**Formation energy and density of states near the Fermi level of crystals that contain antimony**

I ran rev-vdW-DF2 calculations in VASP for 16 crystals that contain antimony, and the table collects the resulting formation energy and density of states near the Fermi level. The average atomic mass is just a consequence of the composition, so it is not an output of the calculations. These calculations do not show which of the crystals can be made in practice, and some are known only on paper.

| crystal | structure | formation energy (eV/atom) | mean atomic mass (u) | DOS within 0.2 eV of the Fermi level (states/eV per atom) |
|---|---|---|---|---|
| CuGeSb2Te5 | P3m1 | -0.0669 | 113.08 | 0.47 |
| GaGe2SbTe5 | R3m | -0.1184 | 108.30 | 0.34 |
| InSbTe3 | P2/m | -0.1863 | 123.88 | 0.33 |
| Ni2SbTe2 | P6_3/mmc | -0.2759 | 98.87 | 0.51 |
| TaGe2SbTe5 | P3m1 | -0.0437 | 120.66 | 0.60 |
| CdSiSbCl | P3m1 | 0.0107 | 74.43 | 0.52 |
| FeSbSe4 | P-6m2 | -0.0446 | 82.25 | 0.61 |
| B3SbN4 | Pm | -0.5418 | 26.28 | 0.18 |
| AlBiSb2Te6 | R3m | -0.2000 | 124.51 | 0.06 |
| HgSbAs | C2/m | 0.1051 | 132.42 | 0.34 |
| NbGe2SbTe5 | P3m1 | -0.0884 | 110.88 | 0.66 |
| VSb2S6 | R3 | -0.4170 | 54.09 | 0.39 |
| Ga2InSbN2 | P3m1 | -0.0457 | 67.34 | 0.20 |
| B3SbN4 | P-6m2 | 1.0660 | 26.28 | 0.30 |
| Ga3Sb2N | Immm | 0.0686 | 77.78 | 0.29 |
| VGe2SbTe5 | P3m1 | -0.1097 | 106.22 | 0.45 |

The density of states near the Fermi level is highest for NbGe2SbTe5, with 0.66 states/eV per atom, and lowest for AlBiSb2Te6, with 0.06 states/eV per atom. I could not see any consistent connection between the densities of states near the Fermi level and the mean atomic masses in this set. Going down the group in the series VGe2SbTe5 0.45 states/eV per atom, NbGe2SbTe5 0.66 states/eV per atom, TaGe2SbTe5 0.60 states/eV per atom, the density of states near the Fermi level does not change in one direction throughout. Averaged over the 4 entries that contain nitrogen, the density of states near the Fermi level is 0.24 states/eV per atom, compared with 0.44 states/eV per atom for the remaining ones.